The numbers in this table are calculated, not measured: Young's modulus, minimum optical phonon frequency and elastic constant C44 for 12 crystals that contain zinc, from MACE-MPA-0+D3(BJ) runs in MACE 0.3.16.

```
crystal       structure  Young's modulus (GPa)  min. optical phonon at Γ (cm⁻¹)  C44 (GPa)
Zn3CdO4           P-43m                  85.52                            91.90         49
Mg3Zn2CdO6         P3m1                 100.74                            41.34         29
ZnCdSn2O6            R3                 117.57                           109.36         25
ZnS            wurtzite                  80.64                            67.68         25
MgZn2CdO4           R3m                  86.99                            43.11         24
Zn2Be3Cd2S7         R3m                  78.85                            29.32         22
Mg2Zn4Se5S         P3m1                  58.42                            29.31         17
MgZn2Se3           P3m1                  55.47                            25.82         16
Cs2ZnS2O6          R-3m                  45.50                            76.36         16
Mg2Zn4Te3Se3       P3m1                  46.01                            22.87         13
ZnHg2Te2S          P3m1                  23.77                            14.68          9
MnZnPCl             R3m                  40.53                            68.67          8
```

On the whole, crystals with a higher elastic constant C44 also have a higher Young's modulus, though not every pair follows this. Compare Zn3CdO4 with ZnCdSn2O6: elastic constant C44 is 49 GPa and 25 GPa, Young's modulus is 85.52 GPa and 117.57 GPa. So Zn3CdO4 has the higher elastic constant C44 but the lower Young's modulus. Mean Young's modulus: 93.93 GPa for the 5 crystals that contain cadmium, 50.05 GPa for all others.